VASP 6.6.1 calculations at the HSE06 level were carried out for 10 films with (110) faces that contain oxygen, and the resulting minimum direct gap, ionisation energy and electron affinity are tabulated below. The crystal structures were relaxed beforehand with PBEsol.

```
crystal      crystal structure                    film  minimum direct gap (eV)  ionisation energy (eV)  electron affinity (eV)
HfTiO4(110)             I4_1md                   9.4 Å                    4.636                     8.7                     4.0
YVO4(110)             I4_1/amd                  10.1 Å                    4.279                     8.6                     4.3
Zn2SeO(110)                  –   8 Å, O at the surface                    1.632                     6.0                     4.4
LuVO4(110)            I4_1/amd                   7.4 Å                    4.151                     8.7                     4.5
Zn2SO(110)              P4/mmm                   9.5 Å                    2.753                     6.2                     4.3
Si2N2O(110)             Cmc2_1                   9.4 Å                    5.359                     7.7                     2.5
ThSiO4(110)                  –  13 Å, O at the surface                    5.924                     8.1                     2.2
TiSiO4(110)               Imm2                  14.6 Å                    1.962                     7.1                     5.2
CdO(110)           zinc blende                   7.2 Å                    1.755                     6.6                     4.8
NaHO(110)               P2_1/m                   9.4 Å                    4.294                     5.5                     1.2
```

Crystals with a larger electron affinity tend to have a smaller minimum direct gap. Against this trend, the minimum direct gap of Si2N2O(110) (5.359 eV) is larger than that of NaHO(110) (4.294 eV), even though the electron affinity of Si2N2O(110) (2.5 eV) is larger than that of NaHO(110) (1.2 eV). The largest electron affinity in the table is found for TiSiO4(110) (5.2 eV), the smallest for NaHO(110) (1.2 eV).